Net spin moment per atom, degree of spin polarisation near the Fermi level and density of states near the Fermi level of crystals that contain oxygen

Here are 9 crystals that contain oxygen. We calculated their net spin moment per atom, degree of spin polarisation near the Fermi level and density of states near the Fermi level with LDA, using CP2K 2026.2. One thing to know: the crystal structures came from an earlier relaxation with r2SCAN.

<table>
<tr><th>crystal</th><th>structure</th><th>net moment per atom (μB)</th><th>degree of spin polarisation (%)</th><th>DOS within 0.2 eV of the Fermi level (states/eV per atom)</th></tr>
<tr><td>NaNiO2</td><td>C2/m</td><td>0.2</td><td>86</td><td>0.25</td></tr>
<tr><td>TiAlO3</td><td>R3c</td><td>0.2</td><td>98</td><td>0.57</td></tr>
<tr><td>LaFe2BiO6</td><td>R3</td><td>0.8</td><td>49</td><td>0.57</td></tr>
<tr><td>FeHO2</td><td>Cmcm</td><td>1.1</td><td>29</td><td>0.66</td></tr>
<tr><td>La2NiSnO6</td><td>P4/mmm</td><td>0.1</td><td>1</td><td>0.15</td></tr>
<tr><td>LaFeO3</td><td>R-3c</td><td>0.8</td><td>50</td><td>0.48</td></tr>
<tr><td>Y3TiO6</td><td>P-62m</td><td>0.1</td><td>66</td><td>0.47</td></tr>
<tr><td>VO2</td><td>rutile</td><td>0.3</td><td>84</td><td>0.53</td></tr>
<tr><td>Y3MnO6</td><td>P-62m</td><td>0.4</td><td>100</td><td>0.48</td></tr>
</table>

For the density of states near the Fermi level, the two ends are FeHO2 at 0.66 states/eV per atom and La2NiSnO6 at 0.15 states/eV per atom. Put the density of states near the Fermi level next to the net spin moment per atom. Mostly, when one goes up, so does the other. But look at TiAlO3 and LaFeO3. TiAlO3 has the higher density of states near the Fermi level, 0.57 states/eV per atom against 0.48 states/eV per atom. Yet its net spin moment per atom is smaller: 0.2 μB against 0.8 μB.